### Results for point defects in crystals that contain cobalt: maximum atomic spin moment, density of states near the Fermi level and distance to the site's neighbours

Below are 9 point defects in crystals that contain cobalt. For each, the maximum atomic spin moment, density of states near the Fermi level and distance to the site's neighbours were calculated with PBE, using VASP.

| crystal | crystal structure | defect | max. spin moment of an atom (μB) | DOS within 0.4 eV of the Fermi level (states/eV per atom) | mean distance to neighbours (Å) |
|---|---|---|---|---|---|
| Al2CoCu | P4/mmm | 25% Ru | 0.46 | 0.38 | 2.54 |
| Al2CoRh | P4/mmm | 25% Ni | 0.46 | 0.38 | 2.52 |
| CoSi2 | fluorite | Mn-doped, cell of 24 atoms | 1.30 | 0.42 | 2.35 |
| Sr2Co2O5 | P4/mmm | 25% Mn | 3.46 | 0.49 | 1.89 |
| MnCoSb | half-Heusler | Ag-doped, cell of 24 atoms | 3.43 | 0.59 | 2.69 |
| Co3S4 | Fd-3m | Zn-doped, cell of 28 atoms | 0.65 | 0.62 | 2.31 |
| NbCo3 | P4/mmm | 16.7% Pt, −2% biaxial strain in the (001) plane | 0.62 | 0.76 | 2.58 |
| BaCo2As2 | I4/mmm | 25% Zn | 0.67 | 0.78 | 2.49 |
| TaCo2 | cubic Laves | Cu-doped, cell of 24 atoms | 0.25 | 1.41 | 2.40 |

No clear connection between the maximum atomic spin moment and the density of states near the Fermi level can be seen here.